# Computed shear modulus and longitudinal speed of sound for crystals that contain silicon

Listed below are the shear modulus and longitudinal speed of sound of 9 crystals that contain silicon, as calculated with SevenNet-l3i5 in SevenNet. The mean atomic mass listed in the table is obtained from the formula alone, not from the calculations.

\begin{tabular}{lrrr}
\hline
crystal & shear modulus (GPa) & longitudinal speed of sound (km/s) & mean atomic mass (u) \\
\hline
Si11C (P3m1) & 46.53 & 8.128 & 26.7 \\
Mg14SiAs (Amm2) & 7.92 & 4.603 & 27.7 \\
SnSiO4 (C222\_1) & 15.97 & 2.989 & 35.1 \\
CuSi2P3 (Imm2) & 38.13 & 6.491 & 35.4 \\
Zn4SiS6 (Cc) & 26.37 & 4.752 & 43.8 \\
SiGe (Pmm2) & 38.95 & 5.858 & 50.4 \\
PtSi4 (Ccce) & 29.60 & 4.929 & 61.5 \\
Zr2TiWSi4 (Pm) & 67.02 & 6.064 & 65.8 \\
Mg2HfSiAs4 (I-4) & 12.30 & 3.968 & 69.4 \\
\hline
\end{tabular}

Values of the longitudinal speed of sound range from 2.989 km/s for SnSiO4 to 8.128 km/s for Si11C. Crystals with a higher longitudinal speed of sound tend to have a higher shear modulus as well. Counter to the trend, Mg14SiAs shows a shear modulus of 7.92 GPa, which is lower than the 15.97 GPa found for SnSiO4, even though Mg14SiAs has the higher longitudinal speed of sound (4.603 km/s against 2.989 km/s).